Cadmium-doped crystals: calculated distance to the site's neighbours, change in volume per atom and substitution energy

The values below are distance to the site's neighbours, change in volume per atom and substitution energy of 17 cadmium-doped crystals, computed with r2SCAN as implemented in VASP.

```
crystal     crystal structure                      defect  mean distance to neighbours (Å)  change in volume (%)  substitution energy (eV)
BN                zinc blende  Cd-doped, cell of 54 atoms                           1.9401                  5.17                     12.73
CuCSN                  P6_3mc  Cd-doped, cell of 32 atoms                           2.2533                  5.48                      1.86
Sc2Ga2InN5                R3m  Cd-doped, cell of 40 atoms                           2.3055                  1.88                      2.93
SrCO3                    R-3c  Cd-doped, cell of 40 atoms                           2.3510                 −3.35                      4.77
BiVO4                I4_1/amd  Cd-doped, cell of 36 atoms                           2.4476                 −2.27                      2.28
Y3InN4                   R-3m  Cd-doped, cell of 32 atoms                           2.4832                 −0.43                      5.78
AlCuRu           half-Heusler  Cd-doped, cell of 24 atoms                           2.5026                  1.59                      1.52
ZnGeAs2                 I-42d  Cd-doped, cell of 32 atoms                           2.5887                  1.56                      0.48
Cu2HgBr4                I-42m  Cd-doped, cell of 35 atoms                           2.6371                 −0.35                     −1.34
MgCuSn           half-Heusler  Cd-doped, cell of 24 atoms                           2.6935                  0.56                      0.64
SnSbPS6                    R3  Cd-doped, cell of 36 atoms                           2.7255                 −1.60                     −0.81
Al2GaSb3                 P3m1  Cd-doped, cell of 24 atoms                           2.7736                  1.07                      0.84
InAlSb2                   R3m  Cd-doped, cell of 28 atoms                           2.8141                  0.82                      0.62
Al2GaInSb4               Amm2  Cd-doped, cell of 32 atoms                           2.8162                  0.83                      0.52
GaInTe2                I4/mcm  Cd-doped, cell of 32 atoms                           2.8435                 −1.63                      0.20
GaAg2                   P-62m  Cd-doped, cell of 27 atoms                           2.8840                  0.89                     −0.24
Al4Ag3                 I4/mmm  Cd-doped, cell of 35 atoms                           2.8854                  1.00                      0.40
```

As a tendency, distance to the site's neighbours and substitution energy move in opposite directions across these crystals. Cd-doped Al2GaInSb4 has a larger distance to the site's neighbours than Cd-doped Cu2HgBr4 (2.8162 Å against 2.6371 Å), yet its substitution energy is higher: 0.52 eV against −1.34 eV. Neutral defects are assumed throughout, and atoms are exchanged with the pure elements in computing their energies.